### Computed density of states near the Fermi level, surface energy and mean nearest-neighbour distance for films with (001) faces that contain tantalum

Below are 8 films with (001) faces that contain tantalum with their density of states near the Fermi level, surface energy and mean nearest-neighbour distance. We computed them with PBEsol, using Quantum ESPRESSO.

| crystal | crystal structure | film | DOS within 0.2 eV of the Fermi level (states/eV per atom) | surface energy (J/m²) | mean nearest-neighbour distance (Å) |
|---|---|---|---|---|---|
| Ta2Mo5(001) | I4/mmm | 11.1 Å | 1.4 | 4.10 | 2.69 |
| TiTa2C3(001) | Immm | 14.0 Å | 0.3 | 4.02 | 2.16 |
| Ta2VC3(001) | Immm | 18.5 Å | 0.5 | 3.83 | 2.13 |
| TaNiB2(001) | Pnma | 4.1 Å | 0.6 | 3.27 | 1.93 |
| Ta2B(001) | Pbcn | 11.3 Å | 0.6 | 3.16 | 2.19 |
| Ta(001) | bcc | 8.2 Å | 0.8 | 2.78 | 2.75 |
| Ta3Si4Ge2(001) | C222 | 19.9 Å | 0.5 | 2.63 | 2.56 |
| HfTa2Si6(001) | C222 | 6.6 Å | 0.9 | 2.60 | 2.58 |

Across the table, the density of states near the Fermi level ranges from 0.3 states/eV per atom for TiTa2C3(001) to 1.4 states/eV per atom for Ta2Mo5(001). Crystals with a higher density of states near the Fermi level mostly have a larger mean nearest-neighbour distance as well. TaNiB2(001) and TiTa2C3(001) break the trend. With 0.6 states/eV per atom, the density of states near the Fermi level of TaNiB2(001) is higher than the 0.3 states/eV per atom of TiTa2C3(001). The mean nearest-neighbour distance of TaNiB2(001) is smaller, though: 1.93 Å against 2.16 Å.